Volume per atom and band gap of crystals of three elements

For 11 crystals of three elements, the volume per atom and band gap were calculated with PBE+U using SIESTA. The results are collected in the following table.

| crystal | volume per atom (Å³) | band gap (eV) |
|---|---|---|
| CrWO6 (P4mm) | 14.08 | 0.00 |
| InCuO2 (R-3m) | 14.55 | 0.24 |
| TiSnO3 (cubic perovskite) | 12.46 | 1.43 |
| AlCuO2 (R-3m) | 10.35 | 1.94 |
| HfTi3O8 (Immm) | 11.42 | 2.22 |
| HfGeO4 (I-4m2) | 12.90 | 2.40 |
| BiVO4 (I4_1/a) | 13.40 | 2.40 |
| ZrTiO4 (I-4m2) | 13.35 | 2.51 |
| TiZnO3 (R3c) | 10.66 | 2.96 |
| V2Pb3O8 (C2) | 15.97 | 3.08 |
| Rb3YF6 (I4/mmm) | 23.72 | 5.02 |

Of all crystals listed, Rb3YF6 shows the largest volume per atom (23.72 Å³). At the other end of the range stands AlCuO2, with 10.35 Å³. Knowledge of the volume per atom of a crystal in this table gives little indication of its band gap.